Summary of Fermi velocities across crystals of space group P3m1

Calculated Fermi velocities for 9 crystals of space group P3m1 are tabulated here. Method: WC, program: FLEUR MaX-R8.1. These calculations use structures previously relaxed with r2SCAN. The mean atomic mass is not a calculated result. It follows from the formula.

| crystal | mean Fermi velocity (×10⁵ m/s) | mean atomic mass (u) |
|---|---|---|
| TaVC | 2.595 | 81.3 |
| ZrTaC | 2.825 | 94.7 |
| MoSiC2 | 3.407 | 37.0 |
| LiGaTe2 | 3.697 | 83.0 |
| TiTaC | 2.658 | 80.3 |
| Ti2CuAg | 1.964 | 66.8 |
| HfWN2 | 2.206 | 97.6 |
| HfTaC | 3.018 | 123.8 |
| Al2CuAg | 8.562 | 56.3 |

Al2CuAg has the highest Fermi velocity (8.562 ×10⁵ m/s), Ti2CuAg the lowest (1.964 ×10⁵ m/s). No clear link between the mean atomic mass and the Fermi velocity is visible here. The Fermi velocity grows steadily down the group: TiTaC 2.658 ×10⁵ m/s, ZrTaC 2.825 ×10⁵ m/s, HfTaC 3.018 ×10⁵ m/s.